For this exercise we took 14 crystals of space group Cm that contain phosphorus and calculated their band gap and volume per atom with PBEsol, using Quantum ESPRESSO 7.5. The results are in the table. Note for beginners: the mean atomic mass was obtained from the chemical formula alone, not from the calculations. With PBEsol, calculated band gaps usually come out smaller than measured ones. We should add that not every crystal in this list is known to be makeable. Calculations like ours do not show this, and some of the crystals exist only on paper.

| crystal | band gap (eV) | volume per atom (Å³) | mean atomic mass (u) |
|---|---|---|---|
| MgVPO6 | 2.2 | 11.89 | 22.5 |
| Al5BP3N3 | 0.0 | 13.82 | 23.4 |
| Al7As2P3N2 | 0.8 | 17.45 | 32.8 |
| Al4AsP3 | 1.3 | 21.01 | 34.5 |
| Ga4AsP3 | 1.3 | 20.73 | 55.8 |
| Al3InAs3P | 1.3 | 23.38 | 56.4 |
| Al2GaInSbAsP2 | 0.0 | 24.07 | 62.1 |
| Ge2SbPO | 0.0 | 21.86 | 62.8 |
| Nb2AsP | 0.0 | 16.36 | 72.9 |
| Ga2In2SbP3 | 0.0 | 24.80 | 73.0 |
| In4AsP3 | 0.3 | 26.09 | 78.4 |
| Ga3InSb2AsP | 0.0 | 26.11 | 84.2 |
| Ga2In4Sb3P3 | 0.0 | 27.68 | 88.1 |
| Au4AsP5 | 0.0 | 19.04 | 101.8 |

The largest volume per atom in the table belonged to Ga2In4Sb3P3, with 27.68 Å³, and the smallest to MgVPO6, with 11.89 Å³. As a rule, a larger volume per atom went along with a higher mean atomic mass in this table. The rule was a tendency, and it had exceptions.

Not all crystals followed this. Compared with Au4AsP5, Al2GaInSbAsP2 had a larger volume per atom, 24.07 Å³ against 19.04 Å³, and still a lower mean atomic mass, 62.1 u against 101.8 u. The 6 crystals that contain indium had a mean volume per atom of 25.36 Å³. For the other crystals the mean was 17.77 Å³.